### Crystals of space group R3m that contain arsenic: elastic constant C44, estimated Vickers hardness and density

The table below covers 9 crystals of space group R3m that contain arsenic. The elastic constant C44, estimated Vickers hardness and density in it were calculated with MACE-MPA-0, using MACE 0.3.16.

| crystal | C44 (GPa) | estimated Vickers hardness (GPa) | density (g/cm³) |
|---|---|---|---|
| In5As2P2N | 21 | 4 | 5.22 |
| Ga5SbAs4 | 25 | 4 | 5.15 |
| Al2Ga3As2N3 | 26 | 5 | 4.91 |
| GaIn4As2P3 | 22 | 4 | 4.79 |
| Ga2In3AsP4 | 27 | 5 | 4.54 |
| Ga7As3P4 | 36 | 6 | 4.51 |
| GaBAsP | 39 | 7 | 4.50 |
| GaAlAs2 | 29 | 5 | 4.36 |
| Al4AsP3 | 37 | 6 | 2.69 |

The density spans from 2.69 g/cm³ for Al4AsP3 up to 5.22 g/cm³ for In5As2P2N. A crystal with a higher density here usually has a lower elastic constant C44, though it isn't a strict rule. If you compare Ga5SbAs4 with GaIn4As2P3, it goes against the trend. Ga5SbAs4 has the higher density (5.15 g/cm³ against 4.79 g/cm³), and still its elastic constant C44 (25 GPa) is higher than that of GaIn4As2P3 (22 GPa).